### Calculated mean nearest-neighbour distance, lattice parameter c and band gap of crystals of space group C222 that contain silicon

The table below lists the mean nearest-neighbour distance, lattice parameter c and band gap of 6 crystals of space group C222 that contain silicon, calculated with LDA in GPAW. The mean atomic mass listed in the table is not a result of the calculations but follows directly from the chemical formula.

| crystal | mean nearest-neighbour distance (Å) | c (Å) | band gap (eV) | mean atomic mass (u) |
|---|---|---|---|---|
| Sr3LaSi8 | 2.575 | 6.1490 | 0.00 | 52.20 |
| W2MoSi6 | 2.542 | 6.5546 | 0.00 | 70.24 |
| HfTi3Si8 | 2.521 | 4.7984 | 0.00 | 45.56 |
| HfSi2O6 | 1.653 | 5.9657 | 4.79 | 36.74 |
| TiSi2O6 | 1.638 | 5.8034 | 4.33 | 22.23 |
| Si2CO6 | 1.475 | 5.2418 | 5.79 | 18.24 |

There is a general tendency for the lattice parameter c to be larger in crystals with a higher mean atomic mass. One departure from the trend concerns HfTi3Si8 and TiSi2O6. With a mean atomic mass of 45.56 u, HfTi3Si8 lies above TiSi2O6 at 22.23 u, but its lattice parameter c, 4.7984 Å, is smaller than that of TiSi2O6, 5.8034 Å. At the two ends of the range in lattice parameter c are HfTi3Si8, with 4.7984 Å, and W2MoSi6, with 6.5546 Å.

Band gaps calculated with LDA are usually smaller than measured ones.